### Calculated effective hole mass and effective electron mass for crystals that contain indium

Logged here are 12 crystals that contain indium with their effective hole mass and effective electron mass, computed at the PBE level using SIESTA 5.4.2. The geometries used here come from an earlier relaxation with PBEsol. The column of mean atomic mass comes from the chemical formula, not from the calculations.

```
crystal,structure,hole mass (mₑ),electron mass (mₑ),mean atomic mass (u)
Al2GaInSbAs3,P2_1,0.1,0.07,73
GaIn6P7,R3m,0.2,0.09,70
GaInS2,Pmn2_1,0.5,0.26,62
NaInS2,I-42d,0.7,0.28,50
Y6ScInN8,C2/m,0.5,0.26,50
VInC2,P6_3mc,0.7,0.76,47
ScInN2,R-3m,0.4,0.41,47
ScGaIn2O6,R3,2.0,0.27,44
YAl2Ga4InN8,Pm,0.9,0.19,41
AlGa2InO6,R3,1.7,0.25,38
Sc4AlInN6,C2/m,0.5,0.40,34
Al4InN5,R-3m,0.8,0.49,29
```

The effective hole mass is largest for ScGaIn2O6 (2.0 mₑ) and smallest for Al2GaInSbAs3 (0.1 mₑ). Mean atomic mass and effective hole mass broadly run against each other here: a higher mean atomic mass usually comes with a smaller effective hole mass. Compare ScGaIn2O6 and Sc4AlInN6. Although ScGaIn2O6 has the higher mean atomic mass (44 u, with 34 u for Sc4AlInN6), its effective hole mass is larger, at 2.0 mₑ against 0.5 mₑ. GaInS2 and ScInN2 are a further exception: GaInS2 has the higher mean atomic mass (62 u against 47 u), yet its effective hole mass is larger, at 0.5 mₑ against 0.4 mₑ. A caution: some of these crystals exist only on paper, and calculations like these cannot show whether they can be made.